The values in the table below are the densities of states near the Fermi level of 9 crystals that contain tin, calculated with LDA using GPAW. The crystal structures themselves had been relaxed beforehand with PBEsol. Unlike the other columns, the mean atomic mass was not calculated but simply taken from the formula.

<table>
<tr><th>crystal</th><th>structure</th><th>mean atomic mass (u)</th><th>DOS within 0.2 eV of the Fermi level (states/eV per atom)</th></tr>
<tr><td>NaSn2As2</td><td>R-3m</td><td>82.1</td><td>0.324</td></tr>
<tr><td>FeSn2</td><td>I4/mcm</td><td>97.8</td><td>0.599</td></tr>
<tr><td>NiPdSn2</td><td>P2_1/m</td><td>100.6</td><td>0.314</td></tr>
<tr><td>HfSnSe4</td><td>R-3m</td><td>102.2</td><td>0.355</td></tr>
<tr><td>CdNiSn8</td><td>C222</td><td>112.1</td><td>0.478</td></tr>
<tr><td>CuAg4AuSn4</td><td>Pm</td><td>116.7</td><td>0.323</td></tr>
<tr><td>BaCdSn2</td><td>Amm2</td><td>121.8</td><td>0.445</td></tr>
<tr><td>CuAuSn2</td><td>P-3m1</td><td>124.5</td><td>0.323</td></tr>
<tr><td>CuSnBi2</td><td>Pm</td><td>150.1</td><td>0.521</td></tr>
</table>

I looked for a link between the density of states near the Fermi level and the mean atomic mass, but within this table there is none that stands out. Although the density of states near the Fermi level of NaSn2As2 (0.324 states/eV per atom) is close to that of CuAg4AuSn4 (0.323 states/eV per atom), the two crystals are quite far apart in mean atomic mass, with 82.1 u against 116.7 u.